**On the lattice parameter c and mean nearest-neighbour distance of crystals of space group Iba2**

In this table you will find 6 crystals of space group Iba2. I computed their lattice parameter c and mean nearest-neighbour distance with r2SCAN, running VASP.

```
crystal,c (Å),mean nearest-neighbour distance (Å)
SiGe,6.790,2.37
GeC,5.708,1.76
SiSn,7.343,2.48
SiC,5.398,1.76
GeB,6.130,1.92
GeSn,7.506,2.58
```

Broadly, I see mean nearest-neighbour distance and lattice parameter c rising and falling together here, in the sense that a larger mean nearest-neighbour distance tends to come with a larger lattice parameter c.